Below you'll find the maximum lasting d-shell moment, quasiparticle mass enhancement and maximum instantaneous d-shell moment of 16 crystals of three elements. Everything was calculated in w2dynamics 1.1.5 on the bands of Quantum ESPRESSO 7.5 at the PBEsol+DMFT level. The geometries come from an earlier relaxation with r2SCAN. The DMFT results are for the paramagnetic state at 600 K. The mean atomic mass is fixed by the formula alone and isn't an output of the calculations.

```
crystal                    max. lasting moment of a d shell (μB)  mass enhancement  max. instantaneous moment of a d shell (μB)  mean atomic mass (u)
FeGePb (P4/mbm)                                            1.692             4.194                                         2.28                 111.9
Ta3MoC4 (Pmmm)                                             0.127             1.052                                         1.74                  85.9
TaMo2N3 (R32)                                              0.146             1.108                                         1.68                  69.1
ZrFeCo (Imma)                                              1.074             2.100                                         2.07                  68.7
Nb6CN2 (P-31m)                                             0.049             1.098                                         1.68                  66.4
GaNi4Ge3 (Im-3m)                                           0.036             1.166                                         0.96                  65.3
BaRuO3 (cubic perovskite)                                  1.091             2.280                                         1.80                  57.3
AlNi5As (P4/mmm)                                           0.018             1.340                                         0.99                  56.5
TiV3Co8 (P-4m2)                                            0.728             1.616                                         2.08                  56.0
NbNi4P2 (P4_2/mnm)                                         0.128             1.281                                         1.75                  55.7
MgCr4Ga (P4/nmm)                                           1.200             1.858                                         2.47                  50.3
NiPdO2 (R-3m)                                              1.068             3.082                                         1.53                  49.3
LaNiO3 (R-3c)                                              0.544             2.634                                         1.34                  49.1
VGaS2 (R-3m)                                               0.387             1.343                                         1.88                  46.2
TiNbAl6 (P4/mmm)                                           0.190             1.103                                         1.72                  37.8
TiAlN2 (R-3m)                                              0.139             1.246                                         1.44                  25.7
```

In most cases, a crystal with a larger quasiparticle mass enhancement also has a larger maximum lasting d-shell moment. AlNi5As and TiNbAl6 don't follow the trend. The quasiparticle mass enhancement of AlNi5As is 1.340, that of TiNbAl6 1.103, yet AlNi5As has the smaller maximum lasting d-shell moment: 0.018 μB against 0.190 μB. There's a further exception with MgCr4Ga and NiPdO2. The quasiparticle mass enhancement of NiPdO2 (3.082) is larger than that of MgCr4Ga (1.858), and yet the maximum lasting d-shell moment of NiPdO2, 1.068 μB, is smaller than that of MgCr4Ga, 1.200 μB.